The table lists the Debye temperature and maximum zone-centre phonon frequency without LO shift of 7 crystals of space group Cm, calculated with SevenNet-l3i5 in SevenNet 0.13.0. The mean atomic mass follows from the formula alone and was not calculated.

```
crystal       elastic Debye temperature (K)  max. phonon at Γ, no LO shift (cm⁻¹)  mean atomic mass (u)
CaZn4CdO6                            321.91                                544.39                    43
La2SiGeO7                            356.32                                931.54                    45
HfSi5Ge6                             272.07                                396.59                    63
Al2In3As3P2                          297.44                                404.40                    69
Si5Ge3Sn4                            248.65                                388.66                    69
ZrW3Si5                              333.61                                454.91                    87
Zn3Cd2Te3Se2                         190.24                                192.37                    96
```

La2SiGeO7 has the highest Debye temperature in the table, 356.32 K, and Zn3Cd2Te3Se2 the lowest Debye temperature, 190.24 K. Where the maximum zone-centre phonon frequency without LO shift is higher, the Debye temperature is usually higher too. Not all crystals follow this. CaZn4CdO6 has a higher maximum zone-centre phonon frequency without LO shift than ZrW3Si5 (544.39 cm⁻¹ against 454.91 cm⁻¹) but a lower Debye temperature (321.91 K against 333.61 K).